**Band gaps of crystals of space group P4/mmm that contain oxygen**

Here you will find calculated values of the band gaps for 14 crystals of space group P4/mmm that contain oxygen. The calculations were done with HSE06 in VASP. The calculations use structures that had first been relaxed with r2SCAN. Please keep in mind that the mean atomic mass follows from the formula alone and did not come out of the calculations.

\begin{tabular}{lrr}
\hline
crystal & mean atomic mass (u) & band gap (eV) \\
\hline
ZrSnPb2O6 & 72 & 3.62 \\
BaSrTa2O6 & 68 & 0.00 \\
Ba2ZrHfO6 & 64 & 4.83 \\
TiPbSO2 & 64 & 0.80 \\
HfSnO4 & 60 & 2.25 \\
LuSc2BiO6 & 57 & 2.67 \\
HfGeO4 & 53 & 0.57 \\
Ti2SnPbO6 & 52 & 2.06 \\
BaCaSn2O6 & 51 & 2.97 \\
HfSiO4 & 45 & 1.41 \\
SrFeO2 & 44 & 1.77 \\
Sr2TiRuO6 & 42 & 0.00 \\
LaYSc2O6 & 41 & 3.95 \\
SrCaTi2O6 & 32 & 3.28 \\
\hline
\end{tabular}

The band gap neither rises nor falls steadily along HfSiO4 1.41 eV, HfGeO4 0.57 eV, HfSnO4 2.25 eV, even though only one element changes down a group. Comparing the band gap with the mean atomic mass across the table, no clear pattern appears.